Listed below are 10 crystals of space group P3m1 with their bulk modulus and volume per atom. These are calculated values, obtained with PBEsol in VASP.

| crystal | bulk modulus (GPa) | volume per atom (Å³) |
|---|---|---|
| NbCrGe | 161 | 15.351 |
| GaB2P3 | 123 | 14.133 |
| AlAgS2 | 88 | 17.859 |
| MgZn5Se6 | 62 | 22.998 |
| Mg2HgAs2 | 59 | 21.470 |
| Ga5InSb6 | 50 | 29.602 |
| Ga3InSb4 | 48 | 30.048 |
| BeCd2Te2Se | 46 | 28.265 |
| Cd4Hg2Te3Se3 | 46 | 31.362 |
| GaIn5Sb6 | 43 | 33.645 |

The volume per atom ranges from 14.133 Å³ for GaB2P3 to 33.645 Å³ for GaIn5Sb6. The bulk modulus and the volume per atom tend to move in opposite directions: crystals with a higher bulk modulus mostly show a smaller volume per atom.

This does not hold for Ga3InSb4 and BeCd2Te2Se. The bulk modulus of Ga3InSb4 is higher, at 48 GPa against 46 GPa, but its volume per atom is larger, at 30.048 Å³ against 28.265 Å³. The 3 crystals that contain indium have a mean volume per atom of 31.098 Å³, the others one of 21.634 Å³.